Formation energy, lattice parameter a and isotopically pure lattice thermal conductivity at 300 K for a set of crystals with the zinc-blende structure

The table below lists formation energy, lattice parameter a and isotopically pure lattice thermal conductivity at 300 K for 7 crystals with the zinc-blende structure. All values were calculated with PBEsol in VASP.

| crystal | formation energy (eV/atom) | a (Å) | lattice thermal conductivity at 300 K, single isotopes (W/(m K)) |
|---|---|---|---|
| BeO | −2.84 | 3.8034 | 428.59 |
| AlN | −1.50 | 4.3775 | 285.66 |
| TiC | −0.14 | 4.6865 | 64.57 |
| HfC | −0.29 | 4.9945 | 55.83 |
| SnC | 0.75 | 5.0343 | 323.18 |
| HgS | −0.18 | 5.8888 | 1.67 |
| MgTe | −0.82 | 6.4406 | 11.52 |

The isotopically pure lattice thermal conductivity at 300 K and the lattice parameter a broadly move in opposite directions: where the isotopically pure lattice thermal conductivity at 300 K is higher, the lattice parameter a is mostly smaller. An exception appears for SnC and TiC, where SnC has the higher isotopically pure lattice thermal conductivity at 300 K (323.18 W/(m K) against 64.57 W/(m K)) but a larger lattice parameter a (5.0343 Å against 4.6865 Å). BeO shows the highest isotopically pure lattice thermal conductivity at 300 K in the table, at 428.59 W/(m K), while HgS shows the lowest, at 1.67 W/(m K).